Computed formation energy, lattice parameter a, density and band gap of crystals of space group P-42m that contain phosphorus

For 11 crystals of space group P-42m that contain phosphorus, formation energy, lattice parameter a, density and band gap were calculated with PBE in VASP and are given in the table. PBE band gaps tend to be smaller than the measured ones.

| crystal | formation energy (eV/atom) | a (Å) | density (g/cm³) | band gap (eV) |
|---|---|---|---|---|
| Al2GaInP4 | −0.46 | 5.6221 | 3.400 | 1.444 |
| BaNaGa2InP4 | −0.18 | 6.1250 | 3.607 | 0.000 |
| BaNaGaIn2P4 | −0.22 | 6.5038 | 3.762 | 0.000 |
| AlGaIn2P4 | −0.36 | 5.7149 | 3.980 | 1.150 |
| MgZn5P4 | −0.09 | 5.7889 | 4.129 | 0.000 |
| AlIn7P8 | −0.28 | 5.8973 | 4.367 | 0.733 |
| Zn2CdSb2P4 | 0.17 | 6.0173 | 4.495 | 0.000 |
| In4SbAsP2 | −0.17 | 6.1805 | 5.031 | 0.000 |
| Zn3Cd3P4 | 0.07 | 5.9985 | 5.066 | 0.000 |
| In4SbAs2P | −0.18 | 6.2540 | 5.193 | 0.000 |
| Cd3Cu3P4 | 0.16 | 5.8556 | 5.461 | 0.000 |

In most pairs of crystals, the one with the larger lattice parameter a had the smaller band gap. The comparison of AlIn7P8 with MgZn5P4 ran the other way. With 5.8973 Å against 5.7889 Å, AlIn7P8 had the larger lattice parameter a, yet its band gap of 0.733 eV was larger than the 0.000 eV of MgZn5P4.

A mean lattice parameter a of 5.7448 Å was found for the 3 crystals that contain aluminium, and of 6.0904 Å for the others. In lattice parameter a, the table spanned 5.6221 Å (Al2GaInP4) to 6.5038 Å (BaNaGaIn2P4).